Computed Debye temperature and mean nearest-neighbour distance for elemental crystals

The Debye temperature and mean nearest-neighbour distance of 8 elemental crystals were computed with PBE in SIESTA. The table collects the results.

```
crystal,elastic Debye temperature (K),mean nearest-neighbour distance (Å)
Ca (fcc),224.1,3.84
Zr (fcc),254.2,3.21
Mg (P6_3/mmc),393.6,3.17
Cd (fcc),102.1,3.17
Mg (C2/m),400.9,3.17
Al (P6_3/mmc),443.3,2.84
Si (diamond),628.8,2.38
Be (fcc),1326.8,2.22
```

There is a tendency for the Debye temperature to decrease as the mean nearest-neighbour distance increases. An exception is Zr. Its mean nearest-neighbour distance is larger than that of Cd (3.21 Å against 3.17 Å), but its Debye temperature is higher: 254.2 K against 102.1 K. Of all entries, Ca has the largest mean nearest-neighbour distance (3.84 Å). Be has the smallest (2.22 Å).